## Formation energy and birefringence of crystals of space group I4/mmm: Calculated Values

This table covers 8 crystals of space group I4/mmm. Their formation energy and birefringence come from PBEsol calculations run in VASP 6.6.1. Not all of these crystals are necessarily makeable, and calculations like these cannot tell. Some exist only on paper.

```
crystal,formation energy (eV/atom),"birefringence, extraordinary less ordinary index"
CsBrF,-1.9210,0.4366
K4IBr2Cl,-1.7519,-0.0075
Ca2HfO4,-3.2492,0.0548
Cs2NaLaBr4Cl2,-2.0503,-0.0266
Ba2SiO4,-2.8408,-0.0372
Na2PdH4,-0.2750,-0.0249
Ba2HfO4,-3.2938,0.0260
Cs2NaLaBr2Cl4,-2.1167,0.0173
```

Across the table, the birefringence says little about the formation energy. The birefringence ranges from -0.0372 for Ba2SiO4 to 0.4366 for CsBrF.